I computed the minimum direct gaps for 6 crystals that contain lutetium with HSE03, using the unnamed code, and collect the results in the following table. All structures were first relaxed with PBE, and I used them as they were. The column of mean atomic mass needs no calculation, since the formula determines it.

```
crystal             mean atomic mass (u)  minimum direct gap (eV)
BaLiLuTeO6 (F-43m)                  54.3                     4.23
Lu4NbAlO10 (Cc)                     61.2                     4.85
LuYAl6O12 (P1)                      30.9                     5.50
LuYTa2O8 (C2)                       62.8                     5.59
LuTaO4 (P2/c)                       70.0                     5.79
LuSc2AlO6 (R3)                      38.8                     6.10
```

The minimum direct gap is largest for LuSc2AlO6, with 6.10 eV, and smallest for BaLiLuTeO6, with 4.23 eV. The minimum direct gap and the mean atomic mass do not appear to be related in any clear way here. Whether all of these crystals can be made is not something these calculations show, and some exist only on paper.